Calculated mean nearest-neighbour distance and density for crystals of space group Cm that contain phosphorus

For this exercise we calculated the mean nearest-neighbour distance and density of 18 crystals of space group Cm that contain phosphorus with MACE-MPA-0, using MACE 0.3.16, and collected the results in the table. The column with the mean atomic mass comes straight from the formula, not from the calculations.

| crystal | mean atomic mass (u) | mean nearest-neighbour distance (Å) | density (g/cm³) |
|---|---|---|---|
| Al2GaInP4 | 45.3 | 2.3999 | 3.390 |
| Al2Ga2AsP3 | 45.2 | 2.3935 | 3.486 |
| Al3Ga3As2P4 | 47.0 | 2.4004 | 3.578 |
| AlGa5P6 | 46.8 | 2.3837 | 3.704 |
| Al6Sb2As3P | 55.1 | 2.4644 | 3.708 |
| Sc2AlGa3P3N3 | 38.4 | 2.0658 | 3.945 |
| AlGaIn3P5 | 59.6 | 2.4520 | 4.088 |
| Al4GaIn2As6P | 63.4 | 2.4710 | 4.281 |
| B4SbAsP2 | 37.7 | 2.0280 | 4.521 |
| AlGa7As5P3 | 61.4 | 2.4191 | 4.529 |
| Ga5BP3N3 | 41.2 | 1.9774 | 4.720 |
| Ga7SbAs7P | 72.8 | 2.4747 | 4.992 |
| In5Sb2P3 | 91.1 | 2.6370 | 5.040 |
| In6Sb2AsP3 | 91.7 | 2.6343 | 5.071 |
| Ga5Sb2As2P | 77.3 | 2.4889 | 5.073 |
| In4SbAs2P | 95.2 | 2.6518 | 5.214 |
| TaBi2PO8 | 63.2 | 1.8818 | 8.283 |
| TaCrWAsP2 | 92.3 | 2.4459 | 10.364 |

The density ranges from 3.390 g/cm³ for Al2GaInP4 to 10.364 g/cm³ for TaCrWAsP2. Crystals with a higher density mostly have a higher mean atomic mass as well, although this is a tendency rather than a strict rule.

The tendency does not hold for B4SbAsP2 and Al3Ga3As2P4. The density of B4SbAsP2 is higher, 4.521 g/cm³ against 3.578 g/cm³, but its mean atomic mass, 37.7 u, is lower than that of Al3Ga3As2P4, 47.0 u. Although Al3Ga3As2P4 has the heavier atoms, it is less dense than B4SbAsP2. This is entirely due to the volume per atom, which is 21.805 Å³ for Al3Ga3As2P4 and 13.859 Å³ for B4SbAsP2. Density is mean atomic mass over volume per atom, so the extra room more than offsets the extra mass. Ga5BP3N3 and Al6Sb2As3P likewise do not follow the pattern, because Ga5BP3N3 combines the higher density (4.720 g/cm³ versus 3.708 g/cm³) with a mean atomic mass that is lower (41.2 u versus 55.1 u). Al6Sb2As3P ends up less dense than Ga5BP3N3 even with the heavier atoms. The volume per atom settles it: 24.672 Å³ for Al6Sb2As3P against 14.493 Å³ for Ga5BP3N3. Since density is just mean atomic mass divided by volume per atom, that difference in volume is the whole reason.

Keep in mind that these calculations say nothing about whether every one of these crystals can actually be made. Some are known only from calculations.